All entries in the table come from PET-OMat-S calculations in UPET 0.3.1 and give the maximum zone-centre phonon frequency without LO shift, minimum optical phonon frequency and volume per atom of 14 crystals that contain zirconium.

| crystal | structure | max. phonon at Γ, no LO shift (cm⁻¹) | min. optical phonon at Γ (cm⁻¹) | volume per atom (Å³) |
|---|---|---|---|---|
| ZrHf2CrC4 | C2/m | 693.5 | 94 | 11.733 |
| ZrTa5C6 | P-3m1 | 668.1 | 72 | 11.486 |
| Zr2TaNbN4 | P-6m2 | 643.3 | 93 | 11.391 |
| ZrVN2 | Imm2 | 620.8 | 243 | 10.595 |
| ZrTi4N5 | I4/m | 591.4 | 166 | 10.186 |
| ZrMoN2 | R-3m | 550.2 | 98 | 11.021 |
| ZrNiSi2 | Pmn2_1 | 403.7 | 105 | 14.481 |
| Zr2TiMoSi8 | P2 | 400.7 | 158 | 15.191 |
| ZrS2 | P2_1/c | 380.9 | 59 | 21.002 |
| ZrWSi2Ge2 | Amm2 | 303.4 | 119 | 15.909 |
| ZrAl8 | I4/mmm | 295.9 | 106 | 17.145 |
| ScZrPt4 | F-43m | 260.1 | -60 | 17.646 |
| Zr2FeRuSe2 | R3m | 256.3 | 117 | 17.822 |
| Zr2Ta3 | R-3m | 156.2 | 31 | 19.793 |

Crystals with a higher maximum zone-centre phonon frequency without LO shift tend to have a smaller volume per atom. Compared with ZrTi4N5, ZrHf2CrC4 has a higher maximum zone-centre phonon frequency without LO shift (693.5 cm⁻¹ versus 591.4 cm⁻¹) and yet a larger volume per atom (11.733 Å³ versus 10.186 Å³).

ZrS2 and ScZrPt4 likewise deviate from the trend. With 380.9 cm⁻¹, the maximum zone-centre phonon frequency without LO shift of ZrS2 is higher than the 260.1 cm⁻¹ of ScZrPt4, but the volume per atom of ZrS2 is larger: 21.002 Å³ against 17.646 Å³. For the 4 crystals that contain nitrogen, the mean volume per atom comes to 10.798 Å³. The other crystals average 16.221 Å³.

A negative frequency in the table marks an imaginary phonon mode. Where one appears, the structure is not stable in this form.